On the density and minimum optical phonon frequency of crystals of three elements

For 20 crystals of three elements, the density and minimum optical phonon frequency were calculated in UPET 0.3.1 with PET-OMAD-S, and the table collects the results.

```
crystal           density (g/cm³)  min. optical phonon at Γ (cm⁻¹)
TaNbN2 (Pmm2)               11.76                              191
CuAu2Sn3 (P-3m1)            10.72                               33
Li2ZnIr (F-43m)              8.73                              170
ZrMoN2 (P4/mmm)              8.32                             -140
Mg3Hg2O5 (Immm)              8.01                               37
Zr3CN2 (P-3m1)               7.17                              137
YTlSe2 (R-3m)                6.74                               44
PdSeS (Pca2_1)               6.09                               28
CdTiO3 (R-3)                 5.90                              106
TiSnSe4 (Imma)               5.58                              -28
Zr3Ti5Si8 (Pmm2)             4.90                              -92
HfSi5Ge6 (P-4m2)             4.70                              -41
YVSe4 (I4_1/amd)             4.69                              -27
Ga4P3N (P-4m2)               4.56                               81
Ga2GeS4 (I-4m2)              4.37                             -137
Y2CdS4 (I-42d)               4.22                               16
CaCuP (P6_3/mmc)             4.18                              101
TiSi5N8 (F-43m)              4.07                              275
Al4SbP3 (R3m)                3.00                               52
Li3SbS3 (R3c)                2.96                              -41
```

In this set, the minimum optical phonon frequency did not follow the density in any recognisable pattern. The mean minimum optical phonon frequency was 109 cm⁻¹ for the 5 crystals that contain nitrogen, against 15 cm⁻¹ for the rest. In the phonon table, negative frequencies stood for imaginary ones, which meant that the structure was not stable in this form.